Calculations with PBEsol in the unnamed plane-wave code give the maximum zone-centre phonon frequencies without LO shift of the 15 crystals of space group I-4 shown in the table. The mean atomic mass is not a result of the calculations. It follows directly from the chemical formula. Calculations of this kind do not show whether all of these crystals can be made. Some of them exist only on paper.

```
crystal,mean atomic mass (u),"max. phonon at Γ, no LO shift (cm⁻¹)"
Hg2GeSnAs4,111.5,246.1
Zn2GeSnAs4,77.7,254.7
GaCuHg2S4,82.8,337.5
GaAgSnS4,60.6,345.6
AlGaCdSe4,75.0,366.0
ZnAu2SiSe4,100.4,368.9
LiAl2AgS4,37.1,435.7
AlGaS5,36.7,466.2
TlCu2BSe4,82.3,517.5
SrCaTiPbO6,47.9,737.7
LaYV2O8,38.1,833.0
Ba2SiGeN4,53.9,855.5
SnSiO4,35.1,932.3
KAuRe2O8,61.4,962.4
AgH2N,31.0,3432.6
```

As a rule, though not without exception, a crystal with a higher maximum zone-centre phonon frequency without LO shift has a lower mean atomic mass. The trend does not hold for every pair. KAuRe2O8 has the higher maximum zone-centre phonon frequency without LO shift (962.4 cm⁻¹ against 466.2 cm⁻¹), yet its mean atomic mass is higher than that of AlGaS5 (61.4 u against 36.7 u). The maximum zone-centre phonon frequency without LO shift is highest for AgH2N and lowest for Hg2GeSnAs4, at 3432.6 cm⁻¹ and 246.1 cm⁻¹ respectively. Averaged over the 3 crystals that contain silver, the maximum zone-centre phonon frequency without LO shift is 1404.6 cm⁻¹, compared with 573.1 cm⁻¹ for the remaining crystals.